Computed band gap, ionisation energy and mean nearest-neighbour distance of films that contain cadmium

We report the band gap, ionisation energy and mean nearest-neighbour distance of 9 films that contain cadmium. All values were computed with PBE+D3 in SIESTA.

```
crystal            crystal structure    film  band gap (eV)  ionisation energy (eV)  mean nearest-neighbour distance (Å)
CdO(110)                 zinc blende   5.4 Å           0.91                   5.490                                 2.15
CdHgTeS(11-20)                   R3m   8.7 Å           1.12                   5.447                                 2.60
ZnCdTeSe(11-20)                  R3m   6.4 Å           1.64                   5.417                                 2.56
CdHgSeS(11-20)                   R3m   4.2 Å           1.78                   5.722                                 2.54
CdS(110)                 zinc blende   6.2 Å           1.92                   5.709                                 2.51
MgZn3CdSe5(11-20)                R3m   8.2 Å           2.14                   5.852                                 2.48
Cd2PI(11-20)                     R3m   4.3 Å           2.26                   5.470                                 2.58
Cd4SeS3(010)                      Cm   4.2 Å           2.52                   6.030                                 2.51
CdSO4(100)                    Pmn2_1  13.2 Å           2.57                   7.377                                 1.64
```

CdSO4(100) has the largest band gap in the table, at 2.57 eV. CdO(110) has the smallest, at 0.91 eV. Crystals with a higher ionisation energy tend to have a larger band gap. The trend is not strict. The trend does not hold for CdHgSeS(11-20) and Cd2PI(11-20). CdHgSeS(11-20) has an ionisation energy of 5.722 eV, which is higher than the 5.470 eV of Cd2PI(11-20). Its band gap of 1.78 eV is still smaller than the 2.26 eV of Cd2PI(11-20). The comparison of CdO(110) with ZnCdTeSe(11-20) gives another counterexample. For CdO(110), the ionisation energy is 5.490 eV, and for ZnCdTeSe(11-20), it is 5.417 eV. Despite the higher ionisation energy, CdO(110) has a band gap of 0.91 eV, which is smaller than the 1.64 eV of ZnCdTeSe(11-20). CdO(110) and ZnCdTeSe(11-20) nearly match in ionisation energy (5.490 eV against 5.417 eV). In band gap they differ clearly (0.91 eV against 1.64 eV).